## Formation energy, volume per atom and density of crystals of space group Cmcm that contain sulfur

This data set lists the formation energy, volume per atom and density of 8 crystals of space group Cmcm that contain sulfur, all calculated with PET-OMat-S in UPET.

| crystal | formation energy (eV/atom) | volume per atom (Å³) | density (g/cm³) |
|---|---|---|---|
| Pb3Te2S | -0.423 | 32.780 | 7.673 |
| Ag2S | -0.073 | 22.752 | 6.028 |
| ZrTlCuS3 | -1.018 | 22.086 | 5.706 |
| ZrCuAgS3 | -0.804 | 18.766 | 5.292 |
| CuS | -0.200 | 16.958 | 4.681 |
| KZrCuS3 | -1.292 | 21.997 | 3.649 |
| NiHS2 | -0.191 | 14.332 | 3.587 |
| FeHS2 | -0.212 | 14.031 | 3.579 |

Crystals with a larger volume per atom mostly have a higher density as well, though not in every case. Compare KZrCuS3 with ZrCuAgS3. Although KZrCuS3 has the larger volume per atom (21.997 Å³, against 18.766 Å³ for ZrCuAgS3), its density of 3.649 g/cm³ is lower than the 5.292 g/cm³ of ZrCuAgS3. A crystal's density equals its mean atomic mass divided by its volume per atom. In units of u and Å³, a factor of 1.6605 converts this to g/cm³. The highest density in the table belongs to Pb3Te2S, at 7.673 g/cm³. The lowest belongs to FeHS2, at 3.579 g/cm³.